**Calculated band gap and mean nearest-neighbour distance for single layers**

This entry collects band gap and mean nearest-neighbour distance for 8 single layers. None of the values is measured: I calculated all of them in VASP 6.6.1 with rSCAN.

```
crystal     band gap (eV)  mean nearest-neighbour distance (Å)
TaInPCl              0.00                                 2.52
GeBi2Te3Se           0.28                                 2.99
InSbTe2S             0.75                                 2.85
WMoSe4               1.56                                 2.53
AlN                  3.40                                 1.79
Al3BN4               3.47                                 1.61
Mg2BrCl3             4.35                                 2.48
AlB3N4               4.59                                 1.49
```

No crystal here exceeds the band gap of AlB3N4, which is 4.59 eV, and none falls below that of TaInPCl, which is 0.00 eV. A larger mean nearest-neighbour distance mostly goes with a smaller band gap in this table. The tendency does not hold for InSbTe2S and TaInPCl: with 2.85 Å the mean nearest-neighbour distance of InSbTe2S is larger than the 2.52 Å of TaInPCl, while the band gap of InSbTe2S, 0.75 eV, is larger than that of TaInPCl, 0.00 eV. A mean band gap of 3.82 eV for the 3 crystals that contain aluminium stands against a mean of 1.39 eV for all others.